In this exercise we examine 9 crystals of space group P2_1 that contain oxygen. The table reports their refractive index and lattice parameter c, each calculated with PBE as implemented in VASP.

\begin{tabular}{lrr}
\hline
crystal & long-wavelength refractive index & c (Å) \\
\hline
CsPH2O4 & 1.53 & 8.0307 \\
CsAsH2O4 & 1.57 & 8.2469 \\
CsSbH2O4 & 1.63 & 8.4744 \\
SiGeN2O & 1.92 & 5.4287 \\
HfSiN2O & 1.99 & 5.9609 \\
ZrSiN2O & 2.06 & 6.0090 \\
TiSiN2O & 2.19 & 5.6913 \\
ZrGeO4 & 2.28 & 5.3890 \\
LuNbO4 & 2.36 & 5.3598 \\
\hline
\end{tabular}

Among these crystals, LuNbO4 has the highest refractive index and CsPH2O4 the lowest. The lattice parameter c and the refractive index tend to move in opposite directions: where the lattice parameter c is larger, the refractive index is mostly lower. Consider, as a counterexample, CsSbH2O4 and CsPH2O4. The lattice parameter c is 8.4744 Å for CsSbH2O4 and 8.0307 Å for CsPH2O4, whereas the refractive index is 1.63 and 1.53, so the refractive index of CsSbH2O4 is higher despite its larger lattice parameter c. Although the lattice parameter c of SiGeN2O, 5.4287 Å, is close to that of LuNbO4, 5.3598 Å, their refractive indices differ clearly: 1.92 against 2.36.